# Calculated mean nearest-neighbour distance and lattice parameter c of crystals of space group Pbcn

Using UPET with PET-OMat-S, I obtained mean nearest-neighbour distance and lattice parameter c for 6 crystals of space group Pbcn. These are listed in the table.

| crystal | mean nearest-neighbour distance (Å) | c (Å) |
|---|---|---|
| PbO2 | 2.18 | 5.56 |
| In2O3 | 2.17 | 5.68 |
| Mo2C | 2.11 | 5.22 |
| SnO2 | 2.07 | 5.31 |
| GeO2 | 1.90 | 4.84 |
| SiO2 | 1.78 | 4.53 |

The mean nearest-neighbour distance and the lattice parameter c tend to rise together: a larger mean nearest-neighbour distance usually comes with a larger lattice parameter c. An exception is PbO2: its mean nearest-neighbour distance (2.18 Å) is larger than that of In2O3 (2.17 Å), yet its lattice parameter c (5.56 Å) is smaller than that of In2O3 (5.68 Å).